The table lists the effective electron mass and minimum direct gap of 13 crystals that contain oxygen, calculated with PBE+U in VASP. The structures used here come from an earlier relaxation with PBE. Unlike the other columns, the mean atomic mass does not come from the calculations but from the formula.

| crystal | mean atomic mass (u) | electron mass (mₑ) | minimum direct gap (eV) |
|---|---|---|---|
| Ta3SbO10 (Pmm2) | 59 | 0.59 | 1.62 |
| ScAlO3 (R-3c) | 24 | 2.11 | 3.94 |
| GeSn3O8 (Pmmm) | 46 | 0.16 | 0.54 |
| ZrHf2SiO8 (P2) | 50 | 0.93 | 3.70 |
| Ti2N2O (Cmc2_1) | 28 | 0.94 | 2.39 |
| YGaO3 (R3c) | 41 | 0.44 | 3.55 |
| Ba3HfTi2O9 (P4mm) | 55 | 0.75 | 2.44 |
| Ta3VO10 (Pmm2) | 54 | 1.04 | 1.73 |
| Zn2GeSnO6 (R3) | 42 | 0.20 | 1.51 |
| SrAl2SnO6 (Imm2) | 36 | 0.29 | 1.28 |
| SrZrAl2O6 (Imm2) | 33 | 1.28 | 3.54 |
| Ti3GeO8 (Pmmm) | 29 | 0.53 | 1.60 |
| ZrHf2GeO8 (P2) | 54 | 1.04 | 3.66 |

Crystals with a larger effective electron mass tend to have a larger minimum direct gap as well. Ta3VO10 and YGaO3 do not follow this: Ta3VO10 has the larger effective electron mass (1.04 mₑ against 0.44 mₑ), but its minimum direct gap is smaller (1.73 eV against 3.55 eV). Likewise, SrZrAl2O6 has a larger effective electron mass than ZrHf2SiO8 (1.28 mₑ vs. 0.93 mₑ) but the smaller minimum direct gap of the two (3.54 eV vs. 3.70 eV). ScAlO3 marks the upper end of the minimum direct gap range with 3.94 eV, and GeSn3O8 the lower end with 0.54 eV. The mean minimum direct gap is 1.11 eV for the 3 crystals that contain tin and 2.82 eV for all others.